For 13 crystals of space group Pmn2_1, the densities given here were calculated with PBEsol, using the unnamed code. The mean atomic mass is included for reference. It is derived from the composition, not calculated.

| crystal | density (g/cm³) | mean atomic mass (u) |
|---|---|---|
| B2PN | 3.235 | 17 |
| CaMgO2 | 2.958 | 24 |
| Al2PN | 2.819 | 25 |
| ScTiO3 | 4.862 | 28 |
| Ga2PN | 5.010 | 46 |
| HgSO4 | 6.393 | 49 |
| CdCu2SiS4 | 4.404 | 49 |
| NbMnGa2 | 8.210 | 72 |
| TaIrO4 | 10.814 | 73 |
| Cu2BiSbS4 | 5.917 | 73 |
| HfNiSi2 | 8.833 | 73 |
| FeRuTeC | 8.396 | 74 |
| ZnAu2SiS4 | 6.362 | 77 |

Taken as a whole, the data suggest that a higher mean atomic mass is usually accompanied by a higher density. The tendency does not hold for ZnAu2SiS4 and TaIrO4. With a mean atomic mass of 77 u, ZnAu2SiS4 exceeds TaIrO4 (73 u) in this respect, but its density of 6.362 g/cm³ is lower than that of TaIrO4, which is 10.814 g/cm³. The density of ZnAu2SiS4 is below that of TaIrO4 even though its atoms are heavier. This follows from the volume per atom, which is 20.085 Å³ for ZnAu2SiS4 and 11.188 Å³ for TaIrO4.

Such calculations leave open whether all of these crystals are accessible in practice. Some of them exist only as theoretical structures.